Calculated minimum direct gaps for crystals of space group I4/mmm

This brief covers 10 crystals of space group I4/mmm. The minimum direct gaps in the table come from my PBEsol calculations in CP2K 2026.2. The geometries come from an earlier relaxation with r2SCAN. The mean atomic mass is not a calculated result. It follows directly from the formula.

```
crystal        minimum direct gap (eV)  mean atomic mass (u)
Ca2SiO4                            5.0                  24.6
Nb2O5                              0.9                  38.0
CaLi2Ta2O7                         2.7                  44.0
SrLi2Ta2O7                         2.7                  47.9
Li2Ta2CdO7                         2.4                  50.0
Zr2HfO6                            3.7                  50.8
KAgO                               1.6                  54.3
Zr2Hf3O10                          3.6                  58.5
BaSr2Hf4PbO12                      3.7                  71.3
Cs2PdI6                            0.7                 126.0
```

For minimum direct gap, the range runs from 0.7 eV for Cs2PdI6 up to 5.0 eV for Ca2SiO4. There is no evident trend connecting the mean atomic mass with the minimum direct gap in these data.